### Table of density and volume per atom, crystals of space group P4/nmm that contain antimony

For 11 crystals of space group P4/nmm that contain antimony, density and volume per atom were computed. The method was PBEsol, and the program was VASP 6.6.1. The table shows the results. The mean atomic mass comes from the formula, not from the calculations.

```
crystal	mean atomic mass (u)	density (g/cm³)	volume per atom (Å³)
SrBiSb	139	6.671	34.710
SrZnSbF	73	5.732	21.276
LiAuSb	109	8.237	21.883
SrCu2Sb2	92	6.974	21.821
BaZnSbF	86	6.130	23.261
CaZnSbF	62	5.251	19.467
MnCdSb2	103	7.587	22.483
Li4Ag2BiSb	72	6.723	17.728
SmSbTe	133	7.813	28.318
CeMnSbO	83	7.799	17.716
In2SbAs	107	7.039	25.142
```

Sorted by volume per atom, the crystals show a mostly rising mean atomic mass. A crystal with a larger volume per atom usually has a higher mean atomic mass. BaZnSbF does not follow this. Its volume per atom is larger than that of LiAuSb, 23.261 Å³ against 21.883 Å³. Yet its mean atomic mass is lower: 86 u against 109 u. A further exception follows. CaZnSbF has a larger volume per atom than CeMnSbO (19.467 Å³ against 17.716 Å³). Its mean atomic mass is lower (62 u against 83 u). Going down the group, the volume per atom rises steadily: CaZnSbF 19.467 Å³, SrZnSbF 21.276 Å³, BaZnSbF 23.261 Å³. SrBiSb has the largest volume per atom in the table, 34.710 Å³. The smallest volume per atom belongs to CeMnSbO, with 17.716 Å³.